The table lists the maximum atomic spin moment and change in volume per atom of 20 point defects in crystals that contain iron. All values were calculated with PBEsol in GPAW 26.7.0.

```
crystal,crystal structure,defect,max. spin moment of an atom (μB),change in volume (%)
Ba2NbFeO6,P4/mmm,16.7% N,2.9,-2.24
Al2FeIr,Heusler,25% Zn,0.9,0.53
BiFeO3,R3c,"Ni-doped, cell of 30 atoms",3.6,-1.51
Li2FeP2S6,P312,16.7% Te,3.2,8.10
LiFeP,P4/nmm,25% Cr,0.5,1.04
FeCoB2,Amm2,"25% Ni, +2% biaxial strain in the (100) plane",1.0,0.18
FeSi,P2_13,25% P,0.3,-0.58
AlFe3,Fm-3m,12.5% Sn,2.4,1.51
AlFeCo2,P4/mmm,25% Mo,2.7,2.49
Fe9Co7,Pm-3m,11.1% Mn,2.7,-0.05
LuFe2,cubic Laves,25% Ta,1.8,-2.71
TaMnFe4,P6_3mc,25% Hf,3.0,1.24
ZrFe2,cubic Laves,12.5% Ta,1.7,-1.01
LaFe4Sb12,Im-3,25% Co,0.0,-0.39
NbFeCo3Cu3,P-4m2,8.33% Zn,2.8,1.10
Fe3N,P6_322,"S-doped, cell of 24 atoms",2.0,4.20
Fe2Co3Pt3,P-4m2,25% Cu,2.9,0.09
Ga3Fe,P4_2/mnm,12.5% Mn,0.8,0.40
TiFe2,P6_3/mmc,25% Mn,3.0,-0.26
FeS2,Pa-3,6.25% P,0.3,0.58
```

Compare the maximum atomic spin moment with the change in volume per atom. No clear pattern connects the two in this table. Li2FeP2S6 with 16.7% Te has the largest change in volume per atom here, 8.10 %. LuFe2 with 25% Ta has the smallest, -2.71 %.